### Films with (11-20) faces that contain selenium: electron affinity, minimum direct gap and ionisation energy

Listed below are 9 films with (11-20) faces that contain selenium with their electron affinity, minimum direct gap and ionisation energy, as obtained from r2SCAN calculations in GPAW.

| crystal | crystal structure | film | electron affinity (eV) | minimum direct gap (eV) | ionisation energy (eV) |
|---|---|---|---|---|---|
| Cd2TeSe(11-20) | P3m1 | 8.9 Å | 3.9 | 1.91 | 5.8 |
| Ca3SeS2(11-20) | P-6m2 | 4.0 Å | 2.2 | 3.27 | 5.5 |
| SnPb2Te2Se(11-20) | P-3m1 | 4.4 Å | 3.4 | 1.37 | 4.7 |
| ZnHgTeSe(11-20) | P3m1 | 6.5 Å | 4.0 | 1.70 | 5.7 |
| Pb3Se2S(11-20) | P-3m1 | 8.5 Å | 3.3 | 1.55 | 4.8 |
| GeSnSeS(11-20) | R3m | 8.0 Å | 3.9 | 1.33 | 4.9 |
| Sn3Te2Se(11-20) | P-3m1 | 8.7 Å | 3.9 | 0.90 | 4.7 |
| Hg2TeSe(11-20) | R3m | 4.6 Å | 3.9 | 1.49 | 5.4 |
| NaInSe2(11-20) | R-3m | 9.9 Å | 3.7 | 1.45 | 5.2 |

Of all entries, Ca3SeS2(11-20) has the largest minimum direct gap, 3.27 eV, and Sn3Te2Se(11-20) the smallest minimum direct gap, 0.90 eV. Crystals with a larger minimum direct gap tend to have a higher ionisation energy. An exception is Pb3Se2S(11-20): its minimum direct gap is larger than that of NaInSe2(11-20) (1.55 eV against 1.45 eV), but its ionisation energy is lower (4.8 eV against 5.2 eV). Averaged over the 3 crystals that contain tin, the minimum direct gap is 1.20 eV. Over the others it is 1.90 eV.